Computed effective electron masses of crystals that contain scandium

Below are 12 crystals that contain scandium. Their effective electron masses come from calculations with PW91, run in SIESTA. The atomic positions and cell shapes had already been relaxed with PBE. The present calculations start from those structures. One column needs no calculation at all. The mean atomic mass comes straight from the chemical formula.

```
crystal              mean atomic mass (u)  electron mass (mₑ)
ScAl2GaN4 (Pm)                       28.1               0.309
Sc3Al2Ga2InO12 (R3)                  31.8               0.432
ScGa3O6 (Cm)                         35.0               0.293
Sc5AlIn2N8 (P3m1)                    37.1               0.319
ScAlInN3 (P3m1)                      38.1               0.525
ScAl2Ga2In3O12 (R3)                  38.7               0.263
NaScSn2O6 (I-42m)                    40.1               0.307
Sc5In3N8 (Pmm2)                      42.6               0.339
ScAlGa2In2N6 (Cm)                    43.8               0.167
Y3Sc2InN6 (P3m1)                     46.3               0.311
ScGa3In2N6 (Cm)                      47.3               0.143
LaScGaN3 (P3m1)                      49.3               0.425
```

ScAlInN3 has the largest effective electron mass in the table, 0.525 mₑ. At the other end, ScGa3In2N6 has the smallest effective electron mass, 0.143 mₑ. The effective electron mass and the mean atomic mass show no clear relation in this table.